**Data on minimum direct gap and maximum zone-centre phonon frequency without LO shift for crystals that contain antimony**

Using SIESTA 5.4.2 with RPBE, we calculated the minimum direct gap and maximum zone-centre phonon frequency without LO shift of 7 crystals that contain antimony, and the results are collected in the table. Values of mean atomic mass follow from the formula alone.

| crystal | structure | minimum direct gap (eV) | max. phonon at Γ, no LO shift (cm⁻¹) | mean atomic mass (u) |
|---|---|---|---|---|
| Zr4Co4Sb3As | P-43m | 1.3 | 254.75 | 86.7 |
| GaAlSb2 | P-4m2 | 0.3 | 313.36 | 85.1 |
| Al3Sb2As | Imm2 | 1.1 | 330.56 | 66.6 |
| Al2SbAs | P-4m2 | 0.8 | 349.87 | 62.7 |
| Al3SbAs2 | P3m1 | 0.6 | 354.36 | 58.8 |
| KSbO2 | R-3m | 1.4 | 373.52 | 48.2 |
| Al3Sb2P | I-4m2 | 0.9 | 375.36 | 59.2 |

Mean atomic mass and maximum zone-centre phonon frequency without LO shift tend to move in opposite directions here: where the mean atomic mass is higher, the maximum zone-centre phonon frequency without LO shift is usually lower. Consider Al3Sb2P and Al3SbAs2. Although the mean atomic mass of Al3Sb2P is higher (59.2 u against 58.8 u), its maximum zone-centre phonon frequency without LO shift is higher: 375.36 cm⁻¹ against 354.36 cm⁻¹. At 375.36 cm⁻¹, the maximum zone-centre phonon frequency without LO shift of Al3Sb2P is the highest listed. Zr4Co4Sb3As sits at the other end with 254.75 cm⁻¹.